## How crystals of space group Pmm2 differ in density of states near the Fermi level, formation energy and volume per atom

None of the values below were measured. The density of states near the Fermi level, formation energy and volume per atom of these 9 crystals of space group Pmm2 were calculated with PBEsol in VASP 6.6.1.

```
crystal,DOS within 0.2 eV of the Fermi level (states/eV per atom),formation energy (eV/atom),volume per atom (Å³)
Ni3Ru5,1.206,0.13,12.4
CrFeCoNi,0.975,0.01,10.5
TaGeSnC,0.500,0.57,19.2
ZrAg5Sn2,0.440,-0.09,18.8
NbW3Si4,0.413,-0.20,15.0
NbW2MoC4,0.361,-0.23,10.5
CuAu2Sn,0.289,-0.04,17.2
ScGaTe2H2,0.208,-0.37,17.6
TaNb3As2N2,0.201,-0.71,13.9
```

As a rule, formation energy and density of states near the Fermi level rise together in this table. CuAu2Sn and NbW3Si4 go against this tendency. CuAu2Sn has the higher formation energy (-0.04 eV/atom against -0.20 eV/atom), yet its density of states near the Fermi level is lower than that of NbW3Si4: 0.289 states/eV per atom compared with 0.413 states/eV per atom.